Table of net spin moment per atom, formation energy and band gap on the k-point mesh: crystals of space group P2_1/c

Values: net spin moment per atom, formation energy and band gap on the k-point mesh of 13 crystals of space group P2_1/c, obtained from PBE+U calculations run in VASP 6.6.1. A gap below 0.1 eV counts as zero.

| crystal | net moment per atom (μB) | formation energy (eV/atom) | gap on the k-point mesh (eV) |
|---|---|---|---|
| Rb2Co2Ag4O5 | 0.000 | −0.814 | 0.85 |
| Rb3CoO3 | 0.000 | −1.480 | 1.85 |
| LiFeF4 | 0.000 | −2.853 | 3.97 |
| Cs2K2Co2O5 | 0.000 | −1.486 | 1.48 |
| Cs2Mn2O3 | 0.000 | −1.621 | 2.11 |
| Li2MnS2O8 | 0.000 | −2.202 | 5.00 |
| Ti2NiP2O10 | 0.133 | −2.895 | 3.07 |
| V3Sb2O8 | 0.385 | −2.081 | 0.97 |
| RbK2FeF6 | 0.500 | −2.947 | 4.15 |
| MnZn2Cr2O8 | 0.538 | −1.797 | 0.50 |
| Co2PdP2O8 | 0.615 | −1.968 | 0.77 |
| Co3Sn2O8 | 0.692 | −1.554 | 0.00 |
| Rb2K2Mn2O5 | 0.727 | −1.720 | 0.13 |

The band gap on the k-point mesh mostly falls as the net spin moment per atom rises: a larger net spin moment per atom tends to come with a smaller band gap on the k-point mesh. Compare RbK2FeF6 and Rb2Co2Ag4O5: the net spin moment per atom is 0.500 μB against 0.000 μB, so larger for RbK2FeF6, but the band gap on the k-point mesh of RbK2FeF6, 4.15 eV, is larger than the 0.85 eV of Rb2Co2Ag4O5.